For 9 crystals of space group P-1 that contain germanium, the table gives bulk modulus, lattice parameter b and shear modulus as calculated with SevenNet-0 in SevenNet.

```
crystal     bulk modulus (GPa)   b (Å)  shear modulus (GPa)
Ba2Si3Ge                 40.09  6.7028                13.59
BaGe2O5                  71.24  5.7651                43.44
ZnGe2O5                  96.07  5.5018                50.08
SrGe2O5                 110.49  5.7025                43.62
HfSiGePbO8              191.77  5.5684                90.03
Hf2SiGeO8               210.53  5.4332               105.65
SiGe2SnO8               212.97  5.3592               118.15
Si2GeSnO8               224.77  5.2562               130.23
HfSi2GeO8               232.43  5.2558               130.87
```

Crystals with a higher shear modulus mostly have a smaller lattice parameter b, though not without exceptions. HfSiGePbO8 runs against this: its shear modulus is higher than that of ZnGe2O5 (90.03 GPa against 50.08 GPa), yet its lattice parameter b, 5.5684 Å, is larger than the 5.5018 Å of ZnGe2O5. With 6.7028 Å, Ba2Si3Ge has the largest lattice parameter b in the table, while HfSi2GeO8 has the smallest, 5.2558 Å.